The effective hole mass, band gap and mean nearest-neighbour distance of 11 crystals of space group P3m1 were computed with LDA. SIESTA 5.4.2 was used for all runs, and the table shows the results.

```json
[
  {"crystal": "HfSi3C4", "hole mass (mₑ)": 0.35, "band gap (eV)": 0.872, "mean nearest-neighbour distance (Å)": 1.9150},
  {"crystal": "ScAlGaN3", "hole mass (mₑ)": 0.68, "band gap (eV)": 1.240, "mean nearest-neighbour distance (Å)": 2.0938},
  {"crystal": "YScGaN3", "hole mass (mₑ)": 0.61, "band gap (eV)": 0.663, "mean nearest-neighbour distance (Å)": 2.2232},
  {"crystal": "Zn2Cd4SeS5", "hole mass (mₑ)": 0.35, "band gap (eV)": 0.758, "mean nearest-neighbour distance (Å)": 2.4236},
  {"crystal": "GaIn5P6", "hole mass (mₑ)": 0.16, "band gap (eV)": 0.450, "mean nearest-neighbour distance (Å)": 2.4812},
  {"crystal": "Mg2BrCl3", "hole mass (mₑ)": 0.81, "band gap (eV)": 4.601, "mean nearest-neighbour distance (Å)": 2.5189},
  {"crystal": "GaIn3Se2S2", "hole mass (mₑ)": 0.23, "band gap (eV)": 0.352, "mean nearest-neighbour distance (Å)": 2.5380},
  {"crystal": "Cu2AuI3", "hole mass (mₑ)": 0.39, "band gap (eV)": 0.647, "mean nearest-neighbour distance (Å)": 2.5593},
  {"crystal": "Cd2PbSeS2", "hole mass (mₑ)": 0.58, "band gap (eV)": 1.087, "mean nearest-neighbour distance (Å)": 2.5865},
  {"crystal": "Li3Ag3BrCl5", "hole mass (mₑ)": 0.83, "band gap (eV)": 1.524, "mean nearest-neighbour distance (Å)": 2.6002},
  {"crystal": "CaMg2BiP", "hole mass (mₑ)": 0.22, "band gap (eV)": 0.646, "mean nearest-neighbour distance (Å)": 2.7358}
]
```

Crystals with a larger effective hole mass mostly have a larger band gap as well. YScGaN3 and HfSi3C4 go against this. YScGaN3 has a larger effective hole mass (0.61 mₑ against 0.35 mₑ), yet its band gap is smaller (0.663 eV against 0.872 eV). Li3Ag3BrCl5 has the largest effective hole mass in the table, 0.83 mₑ. GaIn5P6 has the smallest, 0.16 mₑ.

The band gaps here come from LDA. They are usually smaller than measured values.